### Crystals of four elements: shear modulus and longitudinal speed of sound

We list 11 crystals of four elements in the table below. Each row shows the shear modulus and longitudinal speed of sound of one crystal. These values were computed with PBEsol in Quantum ESPRESSO.

| crystal | structure | shear modulus (GPa) | longitudinal speed of sound (km/s) |
|---|---|---|---|
| RbKTc2O8 | I-4 | 10.4 | 3.1 |
| Li2NbAgS4 | P-42m | 8.4 | 3.2 |
| K4Li4Te3S | I4mm | 13.2 | 3.5 |
| BaW2PbO8 | I-4 | 23.3 | 3.7 |
| YSc3Pt4Sb4 | P-43m | 58.0 | 4.6 |
| Al3In2As4P | Imm2 | 34.7 | 5.1 |
| Ti2NiPtGe2 | P-4m2 | 75.8 | 5.6 |
| ZnIn4CdO8 | F-43m | 50.4 | 5.6 |
| GaInCu2O4 | P-3m1 | 44.4 | 5.7 |
| Hf3TiNi4Si4 | P-43m | 94.1 | 5.9 |
| Ca2ScNbO6 | Pmm2 | 45.4 | 6.5 |

The shear modulus ranges from 8.4 GPa for Li2NbAgS4 to 94.1 GPa for Hf3TiNi4Si4. As a rule, a higher longitudinal speed of sound goes with a higher shear modulus in this table. Compare GaInCu2O4 with YSc3Pt4Sb4. The longitudinal speed of sound is higher for GaInCu2O4 (5.7 km/s against 4.6 km/s). The shear modulus is lower for GaInCu2O4 (44.4 GPa against 58.0 GPa). This runs against the tendency.